Crystals that contain cobalt: calculated net spin moment per atom and mean nearest-neighbour distance

For 12 crystals that contain cobalt, we calculated the net spin moment per atom and mean nearest-neighbour distance with PBEsol, using VASP. The results are collected in the table below. The mean atomic mass is given for reference and follows from the formula, not from the calculations.

| crystal | structure | net moment per atom (μB) | mean nearest-neighbour distance (Å) | mean atomic mass (u) |
|---|---|---|---|---|
| Co3Cu | Pmmm | 1.21 | 2.420 | 60 |
| Co6RhRu | Pmm2 | 1.10 | 2.447 | 70 |
| MgCo2O3 | Cmc2_1 | 0.99 | 1.899 | 32 |
| Al2FeCo3 | P-3m1 | 0.83 | 2.418 | 48 |
| CoNi4 | C2/m | 0.83 | 2.439 | 59 |
| InCo3Au3Sn | Pmm2 | 0.59 | 2.525 | 125 |
| Na2MnCoO4 | I-4m2 | 0.51 | 1.936 | 28 |
| CoCu2RhIr2 | Pmm2 | 0.35 | 2.549 | 112 |
| CoAuAs | P-62m | 0.28 | 2.495 | 110 |
| Co2IrMo | P4/mmm | 0.16 | 2.580 | 102 |
| Co7PdSi4 | Pmm2 | 0.12 | 2.297 | 53 |
| TiNbCo6 | P-6m2 | 0.00 | 2.437 | 62 |

The net spin moment per atom ranges from 0.00 μB for TiNbCo6 to 1.21 μB for Co3Cu. The data give no clear sign that the net spin moment per atom depends on the mean nearest-neighbour distance. The mean nearest-neighbour distance hardly distinguishes Al2FeCo3 from TiNbCo6, with 2.418 Å and 2.437 Å. Their net spin moments per atom, however, are 0.83 μB and 0.00 μB.